Listed below are the volume per atom and Fermi velocity of 14 crystals that contain molybdenum, as calculated with LDA in VASP 6.6.1. The column for mean atomic mass comes straight from the formula of each crystal, not from the calculations.

<table>
<tr><th>crystal</th><th>mean atomic mass (u)</th><th>volume per atom (Å³)</th><th>mean Fermi velocity (×10⁵ m/s)</th></tr>
<tr><td>MoB2 (P6/mmm)</td><td>39</td><td>8.513</td><td>6.70</td></tr>
<tr><td>TiMoSi2 (R-3m)</td><td>50</td><td>15.237</td><td>3.53</td></tr>
<tr><td>AlMo (WC type)</td><td>61</td><td>14.967</td><td>5.93</td></tr>
<tr><td>MoP (I4_1md)</td><td>63</td><td>14.036</td><td>4.05</td></tr>
<tr><td>TiMo (Cmme)</td><td>72</td><td>15.387</td><td>3.04</td></tr>
<tr><td>Mo2SiGe (Cmmm)</td><td>73</td><td>14.514</td><td>5.39</td></tr>
<tr><td>HfMoCO (P3m1)</td><td>76</td><td>10.944</td><td>2.48</td></tr>
<tr><td>WMoSiN (Pmm2)</td><td>80</td><td>12.470</td><td>3.81</td></tr>
<tr><td>TiMo3 (P4/mmm)</td><td>84</td><td>14.985</td><td>6.17</td></tr>
<tr><td>CoMo3 (Cmmm)</td><td>87</td><td>13.763</td><td>4.36</td></tr>
<tr><td>TaMoN (R3m)</td><td>97</td><td>12.291</td><td>4.14</td></tr>
<tr><td>AgMo (P4/mmm)</td><td>102</td><td>15.376</td><td>6.13</td></tr>
<tr><td>IrRuWMo (Pmmm)</td><td>143</td><td>14.371</td><td>6.28</td></tr>
<tr><td>AgIrWMo (Pmm2)</td><td>145</td><td>14.876</td><td>4.03</td></tr>
</table>

Of all entries, MoB2 has the highest Fermi velocity (6.70 ×10⁵ m/s) and HfMoCO the lowest (2.48 ×10⁵ m/s). Between Fermi velocity and mean atomic mass there is no evident trend across the listed crystals. A close match in Fermi velocity does not mean a close match in mean atomic mass. TiMo3 has 6.17 ×10⁵ m/s and IrRuWMo 6.28 ×10⁵ m/s, yet the mean atomic mass is 84 u for the one and 143 u for the other.

Usually, LDA places volumes a little below measured values, and densities a little above. Whether every crystal listed here can actually be made is not something these calculations show, and some are known only on paper.